Calculated mean nearest-neighbour distance, formation energy and density across crystals that contain aluminium

For 18 crystals that contain aluminium, the mean nearest-neighbour distance, formation energy and density listed here were calculated with SevenNet-l3i5, using SevenNet.

```
crystal      structure  mean nearest-neighbour distance (Å)  formation energy (eV/atom)  density (g/cm³)
Al3AsP2           P3m1                                2.391                       -0.60             2.79
Al8As3P5            Pm                                2.395                       -0.58             2.85
CsAlSiO4          Pnc2                                1.844                       -2.71             3.49
Al3GaSb2P2       P-4m2                                2.494                       -0.35             3.81
AlGa2As3          P3m1                                2.486                       -0.40             4.55
AlGa4SbAs3P         Cm                                2.468                       -0.34             4.69
YScAl2O6        P4/mmm                                1.992                       -3.02             4.72
Al2Ga2InSb5       Imm2                                2.705                       -0.14             4.88
BaTiAl2O6        I-42m                                1.963                       -2.69             5.07
AlWSe2S2          Cmmm                                2.405                       -0.43             5.70
TiAl5CoW        P4/mmm                                2.660                       -0.24             6.03
Cr2AlAs           P2_1                                2.432                       -0.08             6.23
TaAl2         fluorite                                2.716                        0.61             6.32
LuAl4In3O12         R3                                1.950                       -2.50             6.47
Ba2TaAlO6        Fm-3m                                2.172                       -2.99             7.35
AlNi3         P6_3/mmc                                2.498                       -0.45             7.50
Al4CoNi2Pt      I4/mmm                                2.548                       -0.72             7.82
AlAuO2            R-3m                                2.120                       -1.62             9.50
```

Across the table, the mean nearest-neighbour distance is largest for TaAl2 (2.716 Å) and smallest for CsAlSiO4 (1.844 Å). Crystals with a larger mean nearest-neighbour distance mostly have a higher formation energy as well. For Al4CoNi2Pt, the mean nearest-neighbour distance of 2.548 Å exceeds the 2.432 Å of Cr2AlAs, yet its formation energy is lower, -0.72 eV/atom against -0.08 eV/atom, contrary to the trend.